Calculated outward shift of the neighbours and maximum shift of a host atom of point defects in crystals that contain cadmium

This page collects calculated outward shift of the neighbours and maximum shift of a host atom for 15 point defects in crystals that contain cadmium. The calculations used PBEsol as implemented in the unnamed code.

| crystal | crystal structure | defect | mean outward shift of neighbours (Å) | max. shift of a host atom (Å) |
|---|---|---|---|---|
| CdSn4Se5 | I4/m | Se vacancy (next to 1 Cd and 5 Sn), cell of 29 atoms | -0.3 | 1.644 |
| MgCdTe2 | R3m | Mg-on-Cd antisite, cell of 28 atoms | 0.0 | 0.024 |
| Cd3TeSe2 | Cmc2_1 | Se-on-Cd antisite (next to 3 Se and 1 Te), cell of 36 atoms | 0.1 | 0.211 |
| ZnCd3Te2S2 | Cmm2 | Cd-on-Te antisite, cell of 32 atoms | -0.2 | 0.825 |
| Zn3CdO4 | P3m1 | O vacancy (site 2 of 4), cell of 31 atoms | -0.1 | 0.310 |
| CdSO4 | Pmn2_1 | S-on-Cd antisite, cell of 24 atoms | 0.0 | 0.259 |
| KCdSb | P4/nmm | K vacancy, cell of 47 atoms | 0.0 | 0.115 |
| ZnCdTe2 | P3m1 | Te vacancy (site 2 of 6), cell of 35 atoms | 0.0 | 1.157 |
| Zn3CdAs8 | C222 | Zn vacancy (site 2 of 2), cell of 23 atoms | 0.0 | 0.081 |
| Mg4CdTe4Se | R-3m | Te vacancy (next to 3 Cd and 3 Mg), cell of 29 atoms | 0.1 | 0.154 |
| SrZnCdAs2 | P3m1 | As-on-Cd antisite, cell of 45 atoms | -0.1 | 0.073 |
| ZnCd5Te5S | P3m1 | Cd vacancy (site 4 of 5), cell of 35 atoms | 0.0 | 0.421 |
| CdHClO | P6_3mc | Cd vacancy, cell of 31 atoms | 0.3 | 0.429 |
| CdPtF6 | R-3 | Cd-on-Pt antisite, cell of 32 atoms | 0.2 | 0.217 |
| TiCdNi | P-62m | Ti vacancy, cell of 26 atoms | 0.0 | 0.136 |

We see no clear link between the maximum shift of a host atom and the outward shift of the neighbours among these crystals. The Se vacancy in CdSn4Se5 has the largest maximum shift of a host atom, at 1.644 Å. The Mg-on-Cd antisite in MgCdTe2 has the smallest, at 0.024 Å.